Here are gap between filled and empty levels and defect formation energy of 8 point defects in crystals that contain germanium. Every number comes from an r2SCAN+D3(BJ) calculation in VASP 6.6.1.

| crystal | crystal structure | defect | gap between filled and empty levels (eV) | defect formation energy (eV) |
|---|---|---|---|---|
| GeSiC2 | R3m | Ge vacancy, cell of 27 atoms | 0.0 | 4.5 |
| GaGeTe | R-3m | Cu interstitial, cell of 25 atoms | 0.0 | 1.7 |
| GeSnSe2S2 | C2/m | Se vacancy, cell of 35 atoms | 0.0 | 1.6 |
| GeSn3Se4S4 | P-3m1 | Ge interstitial, cell of 37 atoms | 0.0 | 1.1 |
| Mg8SiGe3 | Pm-3m | Si-on-Ge antisite, cell of 24 atoms | 0.3 | 0.5 |
| GeSnSe3S | P3m1 | Sn-on-Ge antisite, cell of 24 atoms | 0.4 | -0.7 |
| GeSnS4 | P3m1 | Sn-on-Ge antisite, cell of 24 atoms | 1.1 | -0.8 |
| Ge3As2P | C2/m | O interstitial, cell of 37 atoms | 0.8 | -2.1 |

There is an inverse tendency between defect formation energy and gap between filled and empty levels. Where the defect formation energy is higher, the gap between filled and empty levels is mostly smaller. The tendency breaks for the Sn-on-Ge antisite in GeSnS4 and the O interstitial in Ge3As2P. Although the defect formation energy of the Sn-on-Ge antisite in GeSnS4 (-0.8 eV) is higher than that of the O interstitial in Ge3As2P (-2.1 eV), the gap between filled and empty levels of the Sn-on-Ge antisite in GeSnS4 (1.1 eV) is larger than that of the O interstitial in Ge3As2P (0.8 eV). The defects are neutral, and their energies are for atoms exchanged with the pure elements.